Crystals that contain germanium, calculated transverse speed of sound and shear modulus

For 19 crystals that contain germanium, the transverse speed of sound and shear modulus were computed at the optB88-vdW level in CP2K 2026.2 and are listed here.

| crystal | structure | transverse speed of sound (km/s) | shear modulus (GPa) |
|---|---|---|---|
| HfGeN2 | R-3m | 3.4 | 100.3 |
| ZrGeN2 | R-3m | 4.0 | 96.2 |
| HfSiGe | Fdd2 | 3.1 | 83.8 |
| GeSnN2 | R-3m | 3.3 | 70.8 |
| Si11Ge | Pmm2 | 5.0 | 63.7 |
| SiGe | zinc blende | 3.9 | 55.9 |
| SiGe | wurtzite | 3.8 | 55.6 |
| SiGe | P-6m2 | 3.8 | 55.5 |
| SiGe | Cm | 3.8 | 55.3 |
| GeS | rock salt | 3.4 | 47.1 |
| TiPdGe | half-Heusler | 2.6 | 46.6 |
| Si7Ge4Sn3 | Cm | 3.4 | 46.3 |
| Si2Ge3Sn | Imm2 | 3.2 | 44.8 |
| PdGe | Pnma | 2.2 | 42.8 |
| ZnGeP2 | I-42d | 3.3 | 42.4 |
| ZnGeSbP | I2_12_12_1 | 2.6 | 31.1 |
| GeSn2Te2Se | P-3m1 | 2.3 | 29.7 |
| CdGeAs2 | I-42d | 2.2 | 24.9 |
| CsGeI2Br | Pmmm | 1.5 | 9.6 |

Crystals with a higher transverse speed of sound mostly had a higher shear modulus as well, though not in every case. SiGe (Cm) and HfSiGe went against the tendency. The transverse speed of sound was higher for SiGe (Cm) (3.8 km/s) than for HfSiGe (3.1 km/s), while the shear modulus of SiGe (Cm) (55.3 GPa) was lower than that of HfSiGe (83.8 GPa).